**A survey of mean nearest-neighbour distance, surface energy and work function in films that contain boron**

For 14 films that contain boron, we collect here the mean nearest-neighbour distance, surface energy and work function as calculated with PBEsol using VASP.

| crystal | crystal structure | film | mean nearest-neighbour distance (Å) | surface energy (J/m²) | work function (eV) |
|---|---|---|---|---|---|
| GaBSb2(11-20) | P3m1 | 6.0 Å | 2.23 | 0.386 | 4.211 |
| AlBSb2(11-20) | R3m | 6.0 Å | 2.25 | 0.436 | 4.139 |
| GaBP2(11-20) | R3m | 5.3 Å | 2.03 | 0.917 | 5.179 |
| Ga2InB2P5(100) | I-4m2 | 5.4 Å | 2.15 | 0.942 | 4.958 |
| Li2Pt3B(001) | P4_332 | 6.8 Å | 2.24 | 1.681 | 4.571 |
| HfTaB2(110) | P4/mmm | 7.0 Å | 2.30 | 2.507 | 5.040 |
| WB(110) | I4_1/amd | 6.6 Å | 2.01 | 2.680 | 4.711 |
| OsB2(100) | Pmmn | 5.7 Å | 1.86 | 2.754 | 5.237 |
| CoB(010) | Cmcm | 3.6 Å | 1.95 | 2.912 | 5.154 |
| SrB6(110) | Pm-3m | 14.8 Å | 1.88 | 3.053 | 4.932 |
| MoB2(10-10) | P6_3/mmc | 10.1 Å | 1.90 | 3.078 | 4.487 |
| CaB6(110) | Pm-3m | 14.6 Å | 1.85 | 3.113 | 5.130 |
| CoB4(010) | Pnnm | 5.3 Å | 1.74 | 3.497 | 5.623 |
| CoW2B2(100) | Immm | 6.3 Å | 2.02 | 4.208 | 4.782 |

The surface energy spans from 0.386 J/m² for GaBSb2(11-20) up to 4.208 J/m² for CoW2B2(100). In this set the surface energy and the mean nearest-neighbour distance pull in opposite directions: where the surface energy is higher, the mean nearest-neighbour distance is mostly smaller.

Not every crystal follows this pattern. Compare CoW2B2(100) and OsB2(100), whose surface energy values are 4.208 J/m² and 2.754 J/m², respectively. Although the surface energy of CoW2B2(100) is higher, its mean nearest-neighbour distance (2.02 Å) is larger than that of OsB2(100) (1.86 Å). The mean surface energy is 0.748 J/m² among the 3 crystals that contain gallium and 2.720 J/m² among the rest.